# Calculated mean nearest-neighbour distance and minimum direct gap for crystals that contain silicon

Below are mean nearest-neighbour distance and minimum direct gap for 16 crystals that contain silicon. The values come from LDA calculations run in SIESTA 5.4.2. Mean atomic mass is a property of the formula, not a result of these runs.

| crystal | mean atomic mass (u) | mean nearest-neighbour distance (Å) | minimum direct gap (eV) |
|---|---|---|---|
| SiPN3 (Amm2) | 20.22 | 1.6620 | 1.291 |
| SnSiO4 (Pmma) | 35.13 | 1.7089 | 2.041 |
| Si3N4 (I-43d) | 20.04 | 1.7392 | 4.091 |
| SiO2 (I4_1/amd) | 20.03 | 1.7527 | 7.052 |
| SiO2 (P4_2/mnm) | 20.03 | 1.7581 | 5.657 |
| SiGeSn2O8 (I-4) | 38.84 | 1.7885 | 1.484 |
| ZrSi2GeSn2N8 (Pm) | 40.68 | 1.8417 | 1.561 |
| Mg4SiSnO8 (P3m1) | 26.57 | 1.8569 | 2.976 |
| ZnCdSiO4 (Imma) | 38.55 | 1.8776 | 1.319 |
| ZrSiC2 (P3m1) | 35.83 | 1.9750 | 0.686 |
| SiS2 (I-42d) | 30.74 | 2.1404 | 2.413 |
| Li2Be2SiS (P4mm) | 15.34 | 2.3462 | 0.945 |
| Si7Ge (I-42m) | 33.65 | 2.3542 | 0.574 |
| Si7Sn (P-4m2) | 39.41 | 2.3855 | 0.268 |
| CdSiAs2 (I-42d) | 72.58 | 2.4251 | 0.690 |
| Ti4PdPt3Si4 (P-43m) | 82.96 | 2.5043 | 0.868 |

SiO2 (I4_1/amd) has the largest minimum direct gap in the table, 7.052 eV. Si7Sn has the smallest, 0.268 eV. Sorting by minimum direct gap brings out an inverse trend. A larger minimum direct gap generally means a smaller mean nearest-neighbour distance. Mg4SiSnO8 and SiPN3 go against this. Mg4SiSnO8 has the larger minimum direct gap (2.976 eV against 1.291 eV), yet its mean nearest-neighbour distance is larger: 1.8569 Å against 1.6620 Å. Nearly equal minimum direct gap (0.686 eV for ZrSiC2, 0.690 eV for CdSiAs2) comes here with clearly different mean nearest-neighbour distance, 1.9750 Å against 2.4251 Å. Of the crystals listed, 6 contain oxygen. For them the minimum direct gap averages 3.421 eV. The remaining crystals average 1.339 eV.